We calculated the effective hole mass and minimum direct gap of 6 sheets that contain selenium with LDA, running the calculations in VASP. The table gathers the results. Before these calculations, the crystal structures had been relaxed with a different method, PBE+D3(BJ).

| crystal | form | hole mass (mₑ) | minimum direct gap (eV) |
|---|---|---|---|
| As2Se3 | 2 layers | 0.36 | 1.2 |
| InBiSe3 | 2 layers | 0.45 | 1.0 |
| HfPtSe3S | 2 layers | 0.53 | 0.5 |
| W2SeS3 | 3 layers | 0.78 | 1.2 |
| W3Se2S4 | 2 layers | 0.97 | 1.5 |
| WMoSe3S | 3 layers | 1.02 | 1.0 |

The largest minimum direct gap belongs to W3Se2S4 (1.5 eV), the smallest to HfPtSe3S (0.5 eV). It is worth checking whether minimum direct gap and effective hole mass are related. In this table they show no clear connection.